**Computed reflectance at 589 nm and maximum zone-centre phonon frequency without LO shift of crystals of three elements**

We run VASP with r2SCAN on 9 crystals of three elements and report their calculated reflectance at 589 nm and maximum zone-centre phonon frequency without LO shift in the table.

| crystal | structure | reflectance at 589 nm (%) | max. phonon at Γ, no LO shift (cm⁻¹) |
|---|---|---|---|
| Sn3Te2Se | I4/mmm | 68.9 | 102 |
| InCuSe2 | P-4m2 | 27.4 | 208 |
| AlAgSe2 | I-42d | 21.8 | 361 |
| Ca3SiO | Pm-3m | 27.8 | 364 |
| SiSnAs2 | I-42d | 53.6 | 390 |
| CaTiO3 | cubic perovskite | 18.5 | 600 |
| B2AsP | P-4m2 | 27.5 | 767 |
| SiSn6O8 | F-43m | 19.1 | 836 |
| Mg3BN3 | P4/mmm | 13.8 | 1777 |

Crystals with a higher reflectance at 589 nm mostly have a lower maximum zone-centre phonon frequency without LO shift. One exception involves SiSnAs2 and InCuSe2. The reflectance at 589 nm of SiSnAs2 is higher (53.6 % against 27.4 %), but its maximum zone-centre phonon frequency without LO shift is higher (390 cm⁻¹ against 208 cm⁻¹). Another exception involves B2AsP and AlAgSe2. Although the reflectance at 589 nm of B2AsP is higher (27.5 % against 21.8 %), the maximum zone-centre phonon frequency without LO shift of B2AsP is higher than that of AlAgSe2 (767 cm⁻¹ against 361 cm⁻¹). Of all entries, Sn3Te2Se has the highest reflectance at 589 nm, at 68.9 %, and Mg3BN3 has the lowest, at 13.8 %.